For 6 crystals that contain sulfur, net spin moment per atom and degree of spin polarisation near the Fermi level were calculated with AM05, using VASP 6.6.1. The crystal structures were relaxed beforehand with PBE.

```
crystal    structure  net moment per atom (μB)  degree of spin polarisation (%)
MnBiSO2         P4mm                      0.80                            100.0
CaFeSO          Cmcm                      0.99                             81.9
NaLiMn2S4       Pmm2                      0.99                             58.8
TiFeS2         P-3m1                      0.55                             56.8
CaCoSO          Cmcm                      0.64                             37.5
MnCoTe2S2         Pm                      0.28                             19.6
```

Crystals with a higher degree of spin polarisation near the Fermi level mostly have a larger net spin moment per atom as well. An exception: MnBiSO2 has a higher degree of spin polarisation near the Fermi level than NaLiMn2S4 (100.0 % against 58.8 %), while its net spin moment per atom is smaller (0.80 μB against 0.99 μB).